We report the effective hole mass and volume per atom of 10 crystals of four elements. All values were computed with PBE in the unnamed code.

| crystal | structure | hole mass (mₑ) | volume per atom (Å³) |
|---|---|---|---|
| YSc2GaN4 | I4/mmm | 0.407 | 12.051 |
| NaLuSeS | I4_1md | 0.528 | 23.050 |
| KAgPdBr4 | Pmmm | 1.485 | 31.365 |
| YAl2GaN4 | I4/mmm | 0.409 | 10.797 |
| Si2GePb3C6 | P31m | 0.224 | 14.695 |
| InAg3Bi2O6 | C2/m | 1.649 | 17.652 |
| Zn4Be4SeS7 | P3m1 | 0.432 | 17.692 |
| CdSi2SnO7 | C2 | 1.894 | 12.346 |
| BaSrZr2O6 | Cmmm | 1.285 | 14.704 |
| YScNb2O8 | P2 | 2.170 | 12.434 |

The effective hole mass spans from 0.224 mₑ for Si2GePb3C6 to 2.170 mₑ for YScNb2O8. In this set, the effective hole mass does not follow the volume per atom in any clear way. The mean effective hole mass is 1.749 mₑ over the 4 crystals that contain oxygen. It is 0.581 mₑ over the remaining crystals.